## Computed maximum zone-centre phonon frequency without LO shift and mean nearest-neighbour distance for crystals of space group Pmm2 that contain antimony

The table lists the maximum zone-centre phonon frequency without LO shift and mean nearest-neighbour distance of 15 crystals of space group Pmm2 that contain antimony, calculated with r2SCAN in VASP. We take the mean atomic mass from the formula, not from the calculations.

```
crystal      mean atomic mass (u)  max. phonon at Γ, no LO shift (cm⁻¹)  mean nearest-neighbour distance (Å)
InBSbP                      69.59                                 755.0                                 2.21
Al4SbAsP2                   45.82                                 404.3                                 2.44
Al4Sb2AsP                   57.17                                 389.3                                 2.49
VCd2SbAs4                   87.15                                 335.3                                 2.50
AlInSbP                     73.63                                 364.0                                 2.53
GaInSbP                     84.32                                 304.3                                 2.53
TaCd2SbAs4                 103.40                                 271.1                                 2.56
NbCd2SbAs4                  92.40                                 293.3                                 2.57
GaIn3Sb2AsP                 95.45                                 301.2                                 2.59
GaIn3SbAs3                  95.09                                 235.4                                 2.62
Al2In2Sb3As                 90.48                                 329.2                                 2.66
TaNb3Sb2As2                106.63                                 252.1                                 2.68
AlGa2InSb4                  96.04                                 325.9                                 2.69
TaNb3Sb4                   118.34                                 233.0                                 2.79
Ag3Sb                      111.34                                 145.7                                 2.92
```

InBSbP has the highest maximum zone-centre phonon frequency without LO shift in the table, at 755.0 cm⁻¹, and Ag3Sb the lowest, at 145.7 cm⁻¹. In general, the mean atomic mass falls as the maximum zone-centre phonon frequency without LO shift rises, although not in every case. The tendency does not hold between AlGa2InSb4 and NbCd2SbAs4: the maximum zone-centre phonon frequency without LO shift is 325.9 cm⁻¹ for AlGa2InSb4 and 293.3 cm⁻¹ for NbCd2SbAs4, but the mean atomic mass is 96.04 u for AlGa2InSb4 and 92.40 u for NbCd2SbAs4, so AlGa2InSb4 has the higher mean atomic mass. Another exception involves TaCd2SbAs4 and GaIn3SbAs3. The maximum zone-centre phonon frequency without LO shift of TaCd2SbAs4 is higher than that of GaIn3SbAs3, at 271.1 cm⁻¹ versus 235.4 cm⁻¹, but its mean atomic mass of 103.40 u is higher than the 95.09 u of GaIn3SbAs3. The 6 crystals that contain phosphorus have a mean maximum zone-centre phonon frequency without LO shift of 419.7 cm⁻¹, the others a mean of 269.0 cm⁻¹.